Entries: 8 crystals that contain cobalt. Columns: elastic constant C13 and Poisson's ratio, as calculated with MACE-MPA-0 in MACE 0.3.16.

```
crystal    structure  C13 (GPa)  Poisson's ratio
Co3Rh           R-3m     107.79           0.2766
Al2CoB6         R-3m     127.20           0.3824
CoCu          P4/nmm     118.66           0.2993
Co3Cu3Sn2       R-3m      93.09           0.3965
Nb2Co3Ag        R-3m     140.73           0.3649
Co2NiCu3       P-3m1      80.44           0.3167
Ta2Co3Ag        R-3m     147.39           0.3472
Mg2Co         P6_222      37.61           0.3335
```

Co3Cu3Sn2 has the highest Poisson's ratio (0.3965), Co3Rh the lowest (0.2766). Across these entries the elastic constant C13 and the Poisson's ratio vary without a clear pattern between them.